# Computed bulk modulus, formation energy, Young's modulus and density for crystals that contain zinc

We consider 9 crystals that contain zinc. Their bulk modulus, formation energy, Young's modulus and density were calculated at the SevenNet-0 level with SevenNet and are listed in the table.

```
crystal       structure  bulk modulus (GPa)  formation energy (eV/atom)  Young's modulus (GPa)  density (g/cm³)
ZnCdSiO4           Imma                 147                      -1.682                 155.95             5.61
ZnAl3FeNi3         P4mm                 174                      -0.503                 137.07             6.57
ZnGe2O5             P-1                  96                      -1.591                 128.00             5.44
Zn2Ga2O5       P6_3/mmc                 156                      -1.662                 124.01             5.68
ZnO         zinc blende                 129                      -1.465                  98.41             5.44
Zn4Te3Se          P-43m                  44                      -0.536                  40.50             5.35
Zn2SiSnAs4         Ama2                  52                      -0.162                  38.41             4.89
NaLiZn3Te4        P-43m                  31                      -0.579                  33.71             4.77
Na2MnZnSb2        P-4m2                  24                      -0.231                  19.54             4.52
```

As a rule, though not without exceptions, the crystals with the higher bulk moduli also show the higher densities. Zn2SiSnAs4 runs against this trend. Its bulk modulus is higher than that of Zn4Te3Se (52 GPa against 44 GPa), yet its density is lower (4.89 g/cm³ against 5.35 g/cm³). The highest density in the table belongs to ZnAl3FeNi3 (6.57 g/cm³), and the lowest to Na2MnZnSb2 (4.52 g/cm³).